What follows are the calculated change in volume per atom, distance to the site's neighbours and density of states near the Fermi level of 6 oxygen-doped crystals that contain carbon. The method was HSE06, and the program was the unnamed code.

```
crystal  crystal structure                     defect  change in volume (%)  mean distance to neighbours (Å)  DOS within 0.4 eV of the Fermi level (states/eV per atom)
Y3SnC                Pm-3m  O-doped, cell of 35 atoms                  -1.1                           2.4459                                                       0.43
Sc2C             CdI2 type  O-doped, cell of 27 atoms                  -2.0                           2.2882                                                       0.60
Ti2AlC            P6_3/mmc  O-doped, cell of 32 atoms                  -1.0                           2.0994                                                       0.29
B13C2                 R-3m  O-doped, cell of 60 atoms                   0.4                           1.8815                                                       0.11
YC2                 I4/mmm  O-doped, cell of 24 atoms                   0.3                           1.4257                                                       0.21
Hf8CN4                R-3m  O-doped, cell of 26 atoms                  -0.1                           2.2784                                                       0.36
```

The distance to the site's neighbours spans a range from 1.4257 Å for O-doped YC2 to 2.4459 Å for O-doped Y3SnC. The distance to the site's neighbours and the density of states near the Fermi level mostly move together. A larger distance to the site's neighbours usually comes with a higher density of states near the Fermi level. O-doped Y3SnC and O-doped Sc2C go against this tendency. O-doped Y3SnC has the larger distance to the site's neighbours, 2.4459 Å against 2.2882 Å. Yet its density of states near the Fermi level is lower, 0.43 states/eV per atom against 0.60 states/eV per atom. The distance to the site's neighbours barely separates O-doped Sc2C (2.2882 Å) from O-doped Hf8CN4 (2.2784 Å). The density of states near the Fermi level does, at 0.60 states/eV per atom and 0.36 states/eV per atom.